Crystals of space group P2_1: band gap and volume per atom

What follows is a table of 8 crystals of space group P2_1 together with their band gap and volume per atom. The values are not measured but calculated, using PBE as implemented in VASP 6.6.1.

```
crystal	band gap (eV)	volume per atom (Å³)
Pd2SiGe	0.00	15.733
HfVO4	0.00	11.395
LuNbO4	2.85	11.788
HfNbO4	0.00	11.348
BaSnF4	3.93	19.506
CaSnF4	3.80	17.951
CoNiSi2	0.00	11.122
SrSnF4	3.57	16.425
```

Comparing the volume per atom with the band gap, one finds that the two mostly rise together, a larger volume per atom going with a larger band gap in most of the table. A departure from this tendency is seen for Pd2SiGe and LuNbO4. Of the two, Pd2SiGe has the larger volume per atom, 15.733 Å³ compared with 11.788 Å³, whereas its band gap, 0.00 eV, is smaller than the 2.85 eV of LuNbO4.

It is well established that PBE tends to give band gaps smaller than those found by measurement.